This table covers 8 crystals of space group P6_3/mmc. For each crystal it gives the mean nearest-neighbour distance and density. The values come from calculations with LDA, run in Quantum ESPRESSO.

```
crystal  mean nearest-neighbour distance (Å)  density (g/cm³)
CaMg2                                 3.1758              1.9
YAuO2                                 2.0551              8.4
Ti2GeC                                2.2405              5.9
Ni                                    2.4176              9.7
Mn3Pt                                 2.3809             13.3
YCuO2                                 1.8987              5.2
CoPdSi                                2.3834              9.1
Au                                    2.8434             19.8
```

The mean nearest-neighbour distance ranges from 1.8987 Å for YCuO2 to 3.1758 Å for CaMg2. In this table, the density and the mean nearest-neighbour distance show no clear relation.

LDA tends to underestimate volumes slightly. The densities it gives are thus slightly high.